For 6 crystals that contain titanium, net spin moments per atom were calculated with HSE06 using VASP. The results are tabulated below. All structures had been relaxed with PBE before these calculations. The mean atomic mass is derived from the formula rather than computed.

| crystal | structure | mean atomic mass (u) | net moment per atom (μB) |
|---|---|---|---|
| TiAu | CsCl type | 122 | 0.8 |
| LaTiO3 | P-3m1 | 47 | 0.2 |
| Rb2TiAgF6 | Fm-3m | 44 | 0.1 |
| HfTi2MoO8 | P422 | 42 | 0.2 |
| ZrTi2MoO8 | C222 | 34 | 0.2 |
| TiMnO3 | R3c | 30 | 1.0 |

Of the crystals listed, TiMnO3 has the largest net spin moment per atom (1.0 μB) and Rb2TiAgF6 the smallest net spin moment per atom (0.1 μB). No clear link between the mean atomic mass and the net spin moment per atom appears here.